Density and mean nearest-neighbour distance for a set of crystals that contain aluminium

Calculations with LDA in SIESTA provided the density and mean nearest-neighbour distance of 10 crystals that contain aluminium, which are summarized in the table below.

\begin{tabular}{lrrr}
\hline
crystal & structure & density (g/cm³) & mean nearest-neighbour distance (Å) \\
\hline
TiAl2 & fluorite & 2.943 & 2.652 \\
Zr2AlIn2CdNi4 & Amm2 & 8.307 & 2.537 \\
Al2Ir & antifluorite & 8.344 & 2.515 \\
Ti2AlPd3Cl2 & I-4m2 & 6.136 & 2.451 \\
Al6CoCu4Ir & P2/m & 7.019 & 2.450 \\
AlGa3SbP3 & P3m1 & 4.262 & 2.388 \\
AlIn3B2As6 & Cm & 5.352 & 2.273 \\
Y3Al2In3N8 & Cm & 6.721 & 2.226 \\
Ti3AlN & Pm-3m & 4.582 & 2.198 \\
Y2ScAl5N8 & P1 & 4.795 & 2.043 \\
\hline
\end{tabular}

- In this table, the mean nearest-neighbour distance and the density show no clear relation to each other.
- Of all entries, TiAl2 shows the lowest density, 2.943 g/cm³, and Al2Ir the highest, 8.344 g/cm³.
- The mean density is 6.400 g/cm³ for the crystals outside the group of 3 that contain titanium, and 4.554 g/cm³ within that group.